Below are the work function and mean nearest-neighbour distance for 16 single layers. I computed every value with LDA in GPAW.

| crystal | work function (eV) | mean nearest-neighbour distance (Å) |
|---|---|---|
| NbIN | 3.9 | 2.3164 |
| As | 4.2 | 2.4439 |
| Ga | 4.3 | 2.6056 |
| Nb3I8 | 4.4 | 2.7795 |
| Nb3Br8 | 4.5 | 2.5821 |
| ReWS4 | 4.6 | 2.3660 |
| Nb3Cl8 | 4.7 | 2.4326 |
| NiO | 5.2 | 1.8465 |
| Ti2Te2SeS | 5.2 | 2.5265 |
| TaSnSe2S2 | 5.4 | 2.4969 |
| NiSBr | 5.5 | 2.2575 |
| LiNiI4 | 5.7 | 2.6277 |
| InSbTeSe2 | 5.7 | 2.7763 |
| NbVS4 | 6.2 | 2.3510 |
| Cl | 6.5 | 2.5375 |
| NbVO4 | 7.6 | 1.9297 |

I get the smallest work function for NbIN (3.9 eV) and the largest work function for NbVO4 (7.6 eV). I checked whether the mean nearest-neighbour distance tracks the work function, and in this set it does not in any clear way.